My calculations with PET-OMat-S+D3(BJ) in UPET gave the elastic constant C44 and volume per atom of the 9 crystals of three elements shown in the table.

| crystal | structure | C44 (GPa) | volume per atom (Å³) |
|---|---|---|---|
| Si3GeC4 | P3m1 | 149 | 10.666 |
| SiSnC2 | P3m1 | 99 | 13.101 |
| Sc3In2N5 | R-3m | 96 | 11.815 |
| Al5AsP4 | I-4 | 59 | 20.723 |
| Al3As2P | P3m1 | 36 | 21.893 |
| LaClO | P4/nmm | 30 | 19.232 |
| ZrSiC2 | P6_3mc | 19 | 13.240 |
| Mg3TeSe2 | I-4m2 | 18 | 28.099 |
| Cd2TeS | P3m1 | 9 | 29.757 |

The volume per atom ranges from 10.666 Å³ for Si3GeC4 to 29.757 Å³ for Cd2TeS. The volume per atom and the elastic constant C44 mostly move in opposite directions: when the volume per atom is larger, the elastic constant C44 is usually lower. An example that breaks the pattern is Al5AsP4 compared with ZrSiC2. Its volume per atom (20.723 Å³) is larger than that of ZrSiC2 (13.240 Å³), and still its elastic constant C44 (59 GPa) is higher than the 19 GPa of ZrSiC2. The mean volume per atom is 12.336 Å³ among the 3 crystals that contain silicon and 21.920 Å³ among those that do not.